### Surface energy, mean nearest-neighbour distance and work function of films that contain germanium: calculated values

We calculated the surface energy, mean nearest-neighbour distance and work function of 6 films that contain germanium with r2SCAN+SOC, running the unnamed code, and the values are set out in the table below.

```
crystal        crystal structure    film  surface energy (J/m²)  mean nearest-neighbour distance (Å)  work function (eV)
BaAg2Ge2(100)             I4/mmm   6.8 Å                  0.848                               2.7296                 3.6
SrAlGe(11-20)              P-6m2   8.6 Å                  0.880                               2.7609                 3.8
Si6GeC(11-20)                R3m   9.2 Å                  1.351                               2.1685                 5.1
IrGeP(110)                Pmn2_1  10.1 Å                  1.381                               2.3275                 4.9
WGe2(101)                 I4/mmm  15.3 Å                  1.474                               2.6509                 4.9
Zr2TaGe2(100)             P4/mbm  10.4 Å                  2.457                               2.6780                 3.8
```

The mean nearest-neighbour distance and the work function largely ran against each other: a larger mean nearest-neighbour distance usually came with a smaller work function. This did not hold for SrAlGe(11-20) and BaAg2Ge2(100). The mean nearest-neighbour distance of SrAlGe(11-20) was larger (2.7609 Å against 2.7296 Å), while its work function was larger (3.8 eV against 3.6 eV).